Screening results: effective electron mass and effective hole mass for crystals of space group Cm

This table brings together the effective electron mass and effective hole mass of 16 crystals of space group Cm. The numbers come from calculations with PBEsol in SIESTA 5.4.2. Structural relaxation was done in a separate step with r2SCAN, ahead of these calculations. Unlike the other columns, the mean atomic mass is taken straight from the formula.

```json
[
  {"crystal": "HfMoO5", "mean atomic mass (u)": 51, "electron mass (mₑ)": 1.04, "hole mass (mₑ)": 4.0},
  {"crystal": "Ta2O5", "mean atomic mass (u)": 63, "electron mass (mₑ)": 2.28, "hole mass (mₑ)": 2.2},
  {"crystal": "MgSi2SnN4", "mean atomic mass (u)": 32, "electron mass (mₑ)": 0.51, "hole mass (mₑ)": 0.9},
  {"crystal": "Al3BN4", "mean atomic mass (u)": 18, "electron mass (mₑ)": 0.51, "hole mass (mₑ)": 0.8},
  {"crystal": "AlGa3B2N6", "mean atomic mass (u)": 28, "electron mass (mₑ)": 0.39, "hole mass (mₑ)": 0.7},
  {"crystal": "YSc4GaN6", "mean atomic mass (u)": 35, "electron mass (mₑ)": 0.23, "hole mass (mₑ)": 0.7},
  {"crystal": "Sc3AlInN5", "mean atomic mass (u)": 35, "electron mass (mₑ)": 0.44, "hole mass (mₑ)": 0.6},
  {"crystal": "Al3InN4", "mean atomic mass (u)": 31, "electron mass (mₑ)": 0.27, "hole mass (mₑ)": 0.6},
  {"crystal": "GaAl3N4", "mean atomic mass (u)": 26, "electron mass (mₑ)": 0.28, "hole mass (mₑ)": 0.6},
  {"crystal": "Y3AlInN5", "mean atomic mass (u)": 48, "electron mass (mₑ)": 0.39, "hole mass (mₑ)": 0.6},
  {"crystal": "AlGa7N8", "mean atomic mass (u)": 39, "electron mass (mₑ)": 0.19, "hole mass (mₑ)": 0.5},
  {"crystal": "ScAlGaIn3N6", "mean atomic mass (u)": 48, "electron mass (mₑ)": 0.18, "hole mass (mₑ)": 0.5},
  {"crystal": "Sc3Al2InN6", "mean atomic mass (u)": 32, "electron mass (mₑ)": 0.42, "hole mass (mₑ)": 0.4},
  {"crystal": "AlIn3B2N6", "mean atomic mass (u)": 40, "electron mass (mₑ)": 0.22, "hole mass (mₑ)": 0.4},
  {"crystal": "GaB3P4", "mean atomic mass (u)": 28, "electron mass (mₑ)": 0.33, "hole mass (mₑ)": 0.3},
  {"crystal": "Si10GeSn", "mean atomic mass (u)": 39, "electron mass (mₑ)": 0.26, "hole mass (mₑ)": 0.2}
]
```

Sorting the table by effective hole mass shows that the effective electron mass mostly increases along with it, in the sense that a larger effective hole mass tends to go with a larger effective electron mass. Not every crystal fits, though. YSc4GaN6 has an effective hole mass of 0.7 mₑ against 0.4 mₑ for Sc3Al2InN6, but its effective electron mass, at 0.23 mₑ, is smaller than the 0.42 mₑ of Sc3Al2InN6. At the top of the range, the effective hole mass of HfMoO5 is largest, at 4.0 mₑ. At the bottom sits Si10GeSn, with 0.2 mₑ.